Calculated gap between filled and empty levels and maximum atomic spin moment of point defects in crystals that contain oxygen

Calculations with HSE03 in VASP 6.6.1 gave the gap between filled and empty levels and maximum atomic spin moment of 15 point defects in crystals that contain oxygen. These values are collected in the table. All structures had first been relaxed with r2SCAN.

| crystal | crystal structure | defect | gap between filled and empty levels (eV) | max. spin moment of an atom (μB) |
|---|---|---|---|---|
| MgZnMo2O8 | P2 | Ta-doped, cell of 24 atoms | 0.00 | 0.211 |
| Na2WO4 | spinel | Ta-doped, cell of 28 atoms | 0.32 | 0.234 |
| K3TaO8 | I-42m | Sr-doped, cell of 24 atoms | 0.00 | 0.122 |
| Sr2MnO4 | I4/mmm | Mn-on-Sr antisite, cell of 28 atoms | 1.09 | 4.543 |
| TiZn2O4 | P4_322 | Sb-doped, cell of 28 atoms | 0.43 | 0.594 |
| Na2MoO4 | spinel | Nb-doped, cell of 28 atoms | 0.28 | 0.237 |
| Mg4SiGeO8 | P3m1 | Mg vacancy (site 1 of 2), cell of 27 atoms | 0.24 | 0.391 |
| MgZn2O3 | P3m1 | 8.33% N | 0.00 | 0.566 |
| KAlSiO4 | P6_3 | 12.5% N | 0.59 | 0.579 |
| ScIn3O6 | R3 | Ca-doped, cell of 40 atoms | 0.00 | 0.112 |
| ZnCd5O6 | P-3m1 | Cd vacancy (site 1 of 3), cell of 35 atoms | 0.00 | 0.205 |
| CaV2O5 | Pmmn | In-doped, cell of 32 atoms | 1.57 | 1.008 |
| InCuO2 | R-3m | Cu-on-In antisite, cell of 28 atoms | 0.61 | 0.873 |
| Si2GeSnO8 | Cmm2 | Si vacancy (site 2 of 2), cell of 23 atoms | 0.43 | 0.687 |
| LiVPO5 | Pnma | Zn-doped, cell of 32 atoms | 0.00 | 1.334 |

Where the gap between filled and empty levels is larger, the maximum atomic spin moment is mostly larger too. Ta-doped Na2WO4 and Zn-doped LiVPO5 break the tendency. With 0.32 eV, the gap between filled and empty levels of Ta-doped Na2WO4 is larger than the 0.00 eV of Zn-doped LiVPO5. Its maximum atomic spin moment, 0.234 μB, is smaller than the 1.334 μB of Zn-doped LiVPO5.